Results for crystals that contain silicon: densities of states near the Fermi level

Listed below are the densities of states near the Fermi level of 11 crystals that contain silicon, as calculated with WC using FLEUR MaX-R8.1. All calculations were performed on structures previously relaxed with PBEsol. The mean atomic mass is given for reference and is derived from the chemical formula alone.

\begin{tabular}{lrr}
\hline
crystal & mean atomic mass (u) & DOS within 0.2 eV of the Fermi level (states/eV per atom) \\
\hline
Ti2SiSn (Pmmm) & 60.6 & 0.65 \\
HfNb3Si4 (Pm) & 71.2 & 0.51 \\
Ti3MoSi4 (Pmmm) & 44.0 & 0.60 \\
CeNi2Si2 (I4/mmm) & 62.7 & 1.07 \\
WSiGe (Cmmm) & 94.9 & 0.18 \\
Co3Pd3Si2Ge (P-6) & 69.4 & 0.90 \\
Y2AlSi2Sn (C2/m) & 63.3 & 0.38 \\
HfNi2Si2 (I4/mmm) & 70.4 & 0.53 \\
SiGe2Pb (Pmm2) & 95.1 & 0.08 \\
BaSi2 (P6/mmm) & 64.5 & 0.59 \\
Pt2SiGe (Pmc2\_1) & 122.7 & 0.23 \\
\hline
\end{tabular}

In general, a higher mean atomic mass is accompanied by a lower density of states near the Fermi level. This trend is not followed by CeNi2Si2 and Ti3MoSi4. For CeNi2Si2, the mean atomic mass is 62.7 u and the density of states near the Fermi level is 1.07 states/eV per atom, while for Ti3MoSi4 they are 44.0 u and 0.60 states/eV per atom. Thus the mean atomic mass of CeNi2Si2 is higher, but its density of states near the Fermi level is higher.